**Mean nearest-neighbour distance and density for a set of crystals of three elements**

The table below lists the mean nearest-neighbour distance and density of 14 crystals of three elements, calculated with r2SCAN in the unnamed code.

```
crystal                mean nearest-neighbour distance (Å)  density (g/cm³)
Si3SnO8 (Pmmm)                                        1.80             5.15
Ir3SnO8 (Immm)                                        1.98            10.35
CuBiO2 (P4mm)                                         2.11             8.67
CoIr2Si6 (Immm)                                       2.34             7.92
CaPbF4 (P4/mmm)                                       2.42             5.84
MgZn7Si4 (P-43m)                                      2.54             4.81
AlCu5Au2 (I4/mmm)                                     2.55            11.50
CaCuSe2 (P4/mmm)                                      2.59             4.73
Mn2Fe3Pd7 (Fmmm)                                      2.66             9.78
TlAgS (Pnma)                                          2.72             7.84
Y2Ga8Co (P4/mmm)                                      2.73             6.77
Th2Au3Pd (P-6m2)                                      2.89            14.32
SnPb2S3 (Immm)                                        2.94             6.70
LaPtSb (half-Heusler)                                 2.96             9.46
```

The highest density in the table belongs to Th2Au3Pd, at 14.32 g/cm³. The lowest belongs to CaCuSe2, at 4.73 g/cm³. No clear relation between the density and the mean nearest-neighbour distance is apparent in this table. Averaged over the 3 crystals that contain silicon, the density is 5.96 g/cm³. For the others the average is 8.72 g/cm³.